For 8 crystals that contain aluminium, the minimum direct gap and effective hole mass were calculated with PBE+U in SIESTA, and the results are collected below. All structures had been relaxed with r2SCAN before the properties were calculated with a different method. Only the mean atomic mass is not a calculated result. It is obtained from the formula.

| crystal | structure | mean atomic mass (u) | minimum direct gap (eV) | hole mass (mₑ) |
|---|---|---|---|---|
| SrTiAl2O6 | I-42m | 29 | 1.9 | 1.0 |
| SrAl2SnO6 | I-42m | 36 | 1.0 | 1.2 |
| SrTiAl2O6 | P4/mmm | 29 | 1.0 | 0.7 |
| SrZrAl2O6 | P4/mmm | 33 | 2.3 | 0.8 |
| SrHfAl2O6 | I-42m | 42 | 3.3 | 1.0 |
| SrZrAl2O6 | I-42m | 33 | 2.8 | 1.0 |
| SrHfAl2O6 | P4/mmm | 42 | 2.8 | 0.8 |
| SrTiAl2O6 | R32 | 29 | 2.0 | 1.4 |

In this table, the effective hole mass and the mean atomic mass show no clear relation to each other. At 1.4 mₑ, the effective hole mass of SrTiAl2O6 (R32) is the largest in the table. At the other end stands SrTiAl2O6 (P4/mmm), whose effective hole mass of 0.7 mₑ is the smallest.